I used VASP with PBEsol to calculate the band gap and formation energy of 15 crystals of space group Pm that contain selenium. The table collects the results.

<table>
<tr><th>crystal</th><th>band gap (eV)</th><th>formation energy (eV/atom)</th></tr>
<tr><td>GaAgTeSe</td><td>0.000</td><td>−0.18</td></tr>
<tr><td>Ag2H2SeO</td><td>0.000</td><td>−0.23</td></tr>
<tr><td>Zn2Hg2Te3Se</td><td>0.000</td><td>−0.29</td></tr>
<tr><td>TaWTe3Se</td><td>0.000</td><td>−0.30</td></tr>
<tr><td>Zn3PbTe2Se2</td><td>0.497</td><td>−0.39</td></tr>
<tr><td>In3Sn4SbSe10</td><td>0.000</td><td>−0.39</td></tr>
<tr><td>GaTlTeSe</td><td>0.240</td><td>−0.42</td></tr>
<tr><td>Sn2Pb6Te3Se5</td><td>0.000</td><td>−0.44</td></tr>
<tr><td>Sn2Pb6Te2Se5S</td><td>0.151</td><td>−0.45</td></tr>
<tr><td>GaInSeS</td><td>0.774</td><td>−0.50</td></tr>
<tr><td>Mg3Cd2Hg5TeSeS8</td><td>0.000</td><td>−0.57</td></tr>
<tr><td>MgZn3Te2Se2</td><td>0.986</td><td>−0.61</td></tr>
<tr><td>MgZn3Te2SeS</td><td>0.964</td><td>−0.64</td></tr>
<tr><td>Mg3Zn5Se8</td><td>1.641</td><td>−0.86</td></tr>
<tr><td>Mg3ZnSe2S2</td><td>2.204</td><td>−1.15</td></tr>
</table>

The formation energy ranges from −1.15 eV/atom for Mg3ZnSe2S2 to −0.18 eV/atom for GaAgTeSe. Crystals with a larger band gap mostly have a lower formation energy. The tendency does not hold for Zn3PbTe2Se2 and Mg3Cd2Hg5TeSeS8. The band gap of Zn3PbTe2Se2 is larger (0.497 eV against 0.000 eV), but its formation energy (−0.39 eV/atom) is higher than that of Mg3Cd2Hg5TeSeS8 (−0.57 eV/atom).